Electron affinity, ionisation energy and band gap of films with (010) faces

Here we compare electron affinity, ionisation energy and band gap for 13 films with (010) faces. The values come from calculations with HSE06, run in VASP. Each crystal structure was first relaxed with PBE, then used in these calculations.

```
crystal          crystal structure    film  electron affinity (eV)  ionisation energy (eV)  band gap (eV)
GaIn2Sb3(010)                 Imm2  13.8 Å                     4.0                   4.812          0.855
SnS(010)                      Pnma   6.0 Å                     4.2                   5.514          1.332
Al5SbAs3P(010)                Imm2   8.2 Å                     4.0                   5.440          1.448
Ge3TeSeS(010)                   Cm   4.0 Å                     3.8                   5.436          1.631
YSc2AlN4(010)                 C2/m   8.0 Å                     2.1                   3.895          1.795
GeSe2(010)                    Fdd2  22.1 Å                     4.4                   6.420          1.979
Sc2Se3(010)                   Pnma   5.7 Å                     4.2                   6.433          2.231
ScInS3(010)                     Cm   7.6 Å                     4.5                   7.051          2.530
Na2S(010)                     Pnma   8.6 Å                     1.9                   4.620          2.765
Al4InAs2P3(010)                 Cm   4.0 Å                     3.4                   6.195          2.798
TiO2(010)                     Pbca  13.9 Å                     5.0                   8.805          3.769
ZnSiN2(010)                 Pna2_1   9.5 Å                     3.2                   6.939          3.787
LaBO3(010)                  P2_1/m   7.7 Å                     2.0                   7.314          5.301
```

As a rule, a higher ionisation energy goes with a larger band gap. Some crystals may not follow it. Take SnS(010) and Na2S(010). SnS(010) has the higher ionisation energy, 5.514 eV against 4.620 eV. But its band gap is smaller, 1.332 eV against 2.765 eV. Compare the two ends. LaBO3(010) shows the largest band gap, 5.301 eV. GaIn2Sb3(010) shows the smallest band gap, 0.855 eV.